This table gives the volume per atom and density of 6 crystals that contain nitrogen, as obtained from revPBE+D3 calculations carried out in GPAW. Unlike the other columns, the mean atomic mass does not come from the calculations but simply from the formula.

| crystal | volume per atom (Å³) | mean atomic mass (u) | density (g/cm³) |
|---|---|---|---|
| GaN (wurtzite) | 12.0 | 41.87 | 5.816 |
| GaAlN2 (Pmc2_1) | 11.2 | 31.18 | 4.614 |
| AlN (wurtzite) | 10.5 | 20.49 | 3.233 |
| Cu2NF (P-4m2) | 11.7 | 40.02 | 5.664 |
| InN (wurtzite) | 15.7 | 64.41 | 6.802 |
| GaN (zinc blende) | 11.9 | 41.87 | 5.822 |

Looking down the table, one sees that the density mostly follows the mean atomic mass: crystals with a higher mean atomic mass usually have a higher density. Consider AlN 3.233 g/cm³, GaN (wurtzite) 5.816 g/cm³, InN 6.802 g/cm³. Here one element is exchanged for the one below it in the same group, and each exchange raises the density. At the two ends of the range in density are InN, with 6.802 g/cm³, and AlN, with 3.233 g/cm³.